# Calculated values of density of states near the Fermi level and change in volume per atom across point defects in crystals that contain nitrogen

For 10 point defects in crystals that contain nitrogen, we report the density of states near the Fermi level and change in volume per atom as obtained from calculations with PBEsol, run in VASP.

| crystal | crystal structure | defect | DOS within 0.4 eV of the Fermi level (states/eV per atom) | change in volume (%) |
|---|---|---|---|---|
| HfN | rock salt | 12.5% Li | 0.21 | −1.517 |
| Fe3N | P6_322 | 16.7% C | 0.91 | 0.028 |
| Ti2CN | R-3m | 7.14% Mo | 0.31 | 0.288 |
| Cr2Mo2CN3 | P3m1 | 25% W | 0.52 | 0.367 |
| Hf2Ti3CN4 | I4mm | 25% Zr | 0.35 | 0.486 |
| ZrHfTiN3 | P3m1 | C-doped, cell of 24 atoms | 0.33 | 0.692 |
| Nb3V2CN4 | Amm2 | 12.5% B | 0.50 | 1.740 |
| CrW4N5 | Amm2 | 20% O | 0.52 | 2.901 |
| Zr4HfCN4 | R3m | 25% P | 0.32 | 9.464 |
| TaNb4N5 | P-6m2 | 25% Bi | 0.31 | 10.365 |

The changes in volume per atom do not follow the densities of states near the Fermi level in any clear way across this set. The 4 crystals that contain hafnium have a mean density of states near the Fermi level of 0.30 states/eV per atom, compared with 0.51 states/eV per atom for the rest.